PBEsol calculations in VASP gave the defect formation energy, outward shift of the neighbours and maximum shift of a host atom listed here for 7 potassium vacancies.

```
crystal   crystal structure                                     defect  defect formation energy (eV)  mean outward shift of neighbours (Å)  max. shift of a host atom (Å)
RbKSn2O3               R-3m                K vacancy, cell of 27 atoms                          2.57                                  0.17                            0.2
CsKNiF6               F-43m                K vacancy, cell of 35 atoms                          6.45                                  0.15                            0.2
K2PdCl4              P4/mmm                K vacancy, cell of 27 atoms                          4.49                                  0.07                            0.2
K3TaO8                I-42m  K vacancy (4-fold site), cell of 23 atoms                          4.03                                  0.03                            0.1
KHgAs              P6_3/mmc                K vacancy, cell of 23 atoms                          2.23                                 -0.01                            0.1
KCdSb                P4/nmm                K vacancy, cell of 23 atoms                          1.58                                 -0.03                            0.1
KMgF3      cubic perovskite                K vacancy, cell of 39 atoms                          6.55                                  0.07                            0.1
```

At the extremes of outward shift of the neighbours stand the K vacancy in RbKSn2O3 with 0.17 Å and the K vacancy in KCdSb with -0.03 Å. In most pairs of crystals, the one with the larger maximum shift of a host atom also has the larger outward shift of the neighbours.

Defects are neutral, and the pure elements serve as the source and sink of atoms.